Each row of the table belongs to one of 6 crystals of three elements and shows its volume per atom and effective hole mass, as SIESTA 5.4.2 calculates them with PBE+D3.

| crystal | volume per atom (Å³) | hole mass (mₑ) |
|---|---|---|
| Ag2BrF (P4/nmm) | 20.16 | 0.88 |
| CdSnO2 (P4mm) | 17.35 | 0.76 |
| Mg3ZnTe4 (P-43m) | 32.59 | 0.36 |
| GaInS2 (P-6m2) | 24.48 | 0.33 |
| Zn3CdP8 (C222) | 19.55 | 0.25 |
| GaInP2 (Cm) | 23.46 | 0.16 |

The volume per atom does not follow the effective hole mass in any clear way here.